Listed below are the net spin moment per atom, density of states near the Fermi level and work function of 6 films that contain platinum, as calculated with PBE+rVV10L in VASP 6.6.1. Prior to these calculations, the structures were relaxed with PBE.

| crystal | film | net moment per atom (μB) | DOS within 0.2 eV of the Fermi level (states/eV per atom) | work function (eV) |
|---|---|---|---|---|
| CoNi3Pt2(100) | 13 Å, Pt at the surface | 0.79 | 1.4 | 5.259 |
| CoNi3PtRu(100) | 13 Å, Ru at the surface | 0.84 | 1.4 | 5.134 |
| AlCoNi3Pt(100) | 13 Å, Al at the surface | 0.56 | 1.1 | 4.803 |
| Fe2Co3Pt(100) | 8 Å, Pt at the surface | 1.89 | 1.1 | 4.984 |
| Al6Co2Cu4Pt3(001) | 13 Å, Co at the surface | 0.12 | 0.6 | 4.274 |
| CoNi3PdPt(100) | 13 Å, Pd at the surface | 0.78 | 1.4 | 4.967 |

In most cases, the net spin moment per atom is larger where the work function is larger. An exception to this tendency is provided by CoNi3Pt2(100) and Fe2Co3Pt(100): CoNi3Pt2(100) has the larger work function of the two (5.259 eV against 4.984 eV), yet its net spin moment per atom (0.79 μB) is smaller than that of Fe2Co3Pt(100) (1.89 μB).

Nearly matching work functions (4.984 eV and 4.967 eV) are found for Fe2Co3Pt(100) and CoNi3PdPt(100), yet their net spin moments per atom of 1.89 μB and 0.78 μB are clearly distinct. The largest net spin moment per atom in the table is found for Fe2Co3Pt(100) (1.89 μB), and the smallest net spin moment per atom for Al6Co2Cu4Pt3(001) (0.12 μB).